## Table of electron affinity, ionisation energy and minimum direct gap for films with (100) faces that contain sulfur

The table below lists the electron affinity, ionisation energy and minimum direct gap of 6 films with (100) faces that contain sulfur. All values were calculated with r2SCAN+rVV10 in VASP 6.6.1. The crystal structures used here had been relaxed beforehand with PBEsol.

```
crystal         crystal structure    film  electron affinity (eV)  ionisation energy (eV)  minimum direct gap (eV)
MgZn4S5(100)                  I-4   4.3 Å                   4.106                    6.64                     2.63
Mg4CdS5(100)                I-4m2   8.1 Å                   3.282                    6.41                     3.13
Mg5TeS4(100)                I-4m2   8.3 Å                   2.969                    5.34                     2.38
In2TeS(100)                Pmn2_1   6.3 Å                   4.780                    5.14                     0.41
Pb4TeSe2S(100)             I4/mmm  15.4 Å                   3.799                    4.34                     0.54
PbSnS2(100)                  C2/m  20.6 Å                   3.702                    4.30                     0.63
```

In most cases, a larger minimum direct gap goes together with a higher ionisation energy. PbSnS2(100) is an exception to this trend: its minimum direct gap is larger than that of In2TeS(100) (0.63 eV against 0.41 eV), yet its ionisation energy is lower (4.30 eV against 5.14 eV). Of all entries, Mg4CdS5(100) shows the largest minimum direct gap, at 3.13 eV, while In2TeS(100) shows the smallest minimum direct gap, at 0.41 eV.